### Calculated mean nearest-neighbour distance and work function for films that contain germanium

For 8 films that contain germanium I give here the mean nearest-neighbour distance and work function. The values come from my own calculations with PBEsol, run in VASP.

\begin{tabular}{lrrrr}
\hline
crystal & crystal structure & film & mean nearest-neighbour distance (Å) & work function (eV) \\
\hline
LaCuGe(11-20) & P6\_3/mmc & 4.3 Å & 2.56 & 3.5 \\
YTiGe(100) & P4/nmm & 10.0 Å & 2.75 & 3.6 \\
ZrGeTe(100) & P4/nmm & 15.5 Å & 2.81 & 4.2 \\
SrNi2Ge2(101) & I4/mmm & 7.7 Å & 2.42 & 4.3 \\
NbGe2(0001) & P6\_222 & 4.5 Å & 2.61 & 4.4 \\
Si3GeC2(11-20) & P3m1 & 9.8 Å & 1.93 & 4.5 \\
Ge2Sn3(110) & – & 10 Å, Ge at the surface & 2.83 & 4.6 \\
CdGeAsP(11-20) & R3m & 6.2 Å & 2.36 & 5.1 \\
\hline
\end{tabular}

Sorting the crystals by work function brings no clear order into their mean nearest-neighbour distance. The mean nearest-neighbour distance ranges from 1.93 Å for Si3GeC2(11-20) to 2.83 Å for Ge2Sn3(110).